Calculated elastic constant C12, transverse speed of sound and elastic constant C11 of crystals that contain gold

The following table contains the elastic constant C12, transverse speed of sound and elastic constant C11 of 8 crystals that contain gold. These values were obtained by calculation with PET-OMat-S, run in UPET 0.3.1.

| crystal | C12 (GPa) | transverse speed of sound (km/s) | C11 (GPa) |
|---|---|---|---|
| Zr5AuSn3 (P6_3/mcm) | 76.62 | 2.619 | 199.6 |
| AuIrS2 (R-3m) | 63.14 | 1.921 | 155.3 |
| YAu (CsCl type) | 66.68 | 1.614 | 111.4 |
| Al5Au4Sn3 (P-42m) | 71.31 | 1.574 | 109.1 |
| In8Co2AgAu (P422) | 67.17 | 1.317 | 92.2 |
| Ni2CuAuSn2 (P-3m1) | 118.75 | 1.246 | 161.1 |
| Au4W (I4/m) | 143.94 | 0.974 | 187.8 |
| AgAu7 (Fm-3m) | 123.58 | 0.773 | 134.2 |

On the whole, where the transverse speed of sound was higher, the elastic constant C12 was lower. Compared with YAu, Zr5AuSn3 had a higher transverse speed of sound, 2.619 km/s against 1.614 km/s, and yet a higher elastic constant C12, 76.62 GPa against 66.68 GPa, contrary to the tendency.